**Band gaps of crystals that contain chlorine: calculated values**

Calculations with r2SCAN+D4 in VASP gave the band gaps for 9 crystals that contain chlorine, which are tabulated below. All calculations used structures previously relaxed with PBEsol. The mean atomic mass was not a result of the calculations but followed from the chemical formula.

| crystal | band gap (eV) | mean atomic mass (u) |
|---|---|---|
| LiClO4 (P4_2/nmc) | 6.2 | 17.73 |
| KClO4 (P4_2/nmc) | 6.3 | 23.09 |
| Mg3H2Cl4 (I4/mmm) | 4.3 | 24.08 |
| K5BrCl4 (R-3m) | 5.3 | 41.72 |
| CuCl (wurtzite) | 1.1 | 49.50 |
| BaClF (P4/nmm) | 5.9 | 63.93 |
| Ba4I3ClF4 (I4mm) | 4.6 | 86.79 |
| La2I2NCl (P-4m2) | 1.4 | 96.85 |
| Bi2I2NCl (P-4m2) | 0.0 | 120.20 |

A higher mean atomic mass was, as a rule, accompanied by a smaller band gap. The comparison of BaClF with Mg3H2Cl4 ran counter to this: a mean atomic mass of 63.93 u against 24.08 u came with a band gap of 5.9 eV against 4.3 eV, so the band gap of BaClF was larger. The mean band gap was 2.0 eV among the 3 crystals that contain iodine and 4.8 eV among the others. The extremes of the band gap were 6.3 eV for KClO4 and 0.0 eV for Bi2I2NCl.